We calculated the band gap and electron affinity of 10 films with (11-20) faces with r2SCAN+D4, using VASP, and the results are given below. Before these calculations, the crystal structures were relaxed with PBE.

| crystal | crystal structure | film | band gap (eV) | electron affinity (eV) |
|---|---|---|---|---|
| Si3C(11-20) | P3m1 | 6.8 Å | 0.33 | 4.5 |
| Ga2InSb2As(11-20) | P3m1 | 6.6 Å | 0.53 | 4.5 |
| GaInSb2(11-20) | P3m1 | 6.8 Å | 0.74 | 4.4 |
| LiGaSe2(11-20) | – | 8 Å, Se at the surface | 1.72 | 4.3 |
| HgCdSe2(11-20) | P3m1 | 6.6 Å | 1.63 | 4.3 |
| Cd5Se2S3(11-20) | R-3m | 4.0 Å | 1.39 | 4.2 |
| Ga3Sb2As(11-20) | P3m1 | 8.6 Å | 0.90 | 4.0 |
| GaInAsP(11-20) | P3m1 | 8.3 Å | 1.71 | 3.8 |
| MgCd2Te3(11-20) | P3m1 | 9.3 Å | 2.12 | 3.6 |
| LiCl(11-20) | wurtzite | 9.8 Å | 6.64 | 1.3 |

As a tendency, crystals with a larger electron affinity showed a smaller band gap. A counterexample was LiGaSe2(11-20) compared with Ga3Sb2As(11-20). Its electron affinity of 4.3 eV exceeded the 4.0 eV of Ga3Sb2As(11-20), but its band gap of 1.72 eV was larger than the 0.90 eV of Ga3Sb2As(11-20). The band gap ranged from 0.33 eV for Si3C(11-20) to 6.64 eV for LiCl(11-20).